### Crystals of space group P3m1 that contain nitrogen: lattice parameter a and density of states near the Fermi level

The table lists the lattice parameter a and density of states near the Fermi level of 12 crystals of space group P3m1 that contain nitrogen, calculated with PBEsol in CP2K.

<table>
<tr><th>crystal</th><th>a (Å)</th><th>DOS within 0.2 eV of the Fermi level (states/eV per atom)</th></tr>
<tr><td>TaWN2</td><td>3.03</td><td>0.77</td></tr>
<tr><td>AlWN2</td><td>2.97</td><td>0.66</td></tr>
<tr><td>TaRuCN</td><td>2.94</td><td>0.61</td></tr>
<tr><td>Ta2CN</td><td>3.23</td><td>0.58</td></tr>
<tr><td>CrMoCN</td><td>2.78</td><td>0.48</td></tr>
<tr><td>NbAlN2</td><td>3.15</td><td>0.45</td></tr>
<tr><td>HfPbSbN</td><td>3.45</td><td>0.40</td></tr>
<tr><td>NbGaN2</td><td>3.19</td><td>0.40</td></tr>
<tr><td>Ru2MoCN2</td><td>3.17</td><td>0.38</td></tr>
<tr><td>TiW3C2N2</td><td>2.88</td><td>0.35</td></tr>
<tr><td>SnPbSbN</td><td>3.44</td><td>0.32</td></tr>
<tr><td>TaMoCN</td><td>2.91</td><td>0.26</td></tr>
</table>

Across this table, lattice parameter a and density of states near the Fermi level vary without a clear connection.